Films that contain silicon: ionisation energy, electron affinity and band gap

The table lists the ionisation energy, electron affinity and band gap of 6 films that contain silicon, all calculated with PBE in Quantum ESPRESSO 7.5.

```
crystal         crystal structure                              film  ionisation energy (eV)  electron affinity (eV)  band gap (eV)
SiC(110)              zinc blende                   9.2 Å, H-capped                    5.09                   3.061           2.03
MgSiO3(001)                  C2/c                             9.9 Å                    6.18                   3.155           3.02
SiSn(11-20)                  P3m1                   6.4 Å, H-capped                    4.77                   3.530           1.24
CdSiSbN(11-20)               P3m1                             7.8 Å                    4.81                   3.835           0.97
Ge2SiN4(010)               P2_1/m                             7.6 Å                    5.87                   4.962           0.91
Si4F(111)                       –  13 Å, H-capped, F at the surface                    6.66                   5.809           0.85
```

Crystals with a larger electron affinity tend to have a smaller band gap. One exception is MgSiO3(001), which has a larger electron affinity than SiC(110) (3.155 eV against 3.061 eV) but a larger band gap (3.02 eV against 2.03 eV).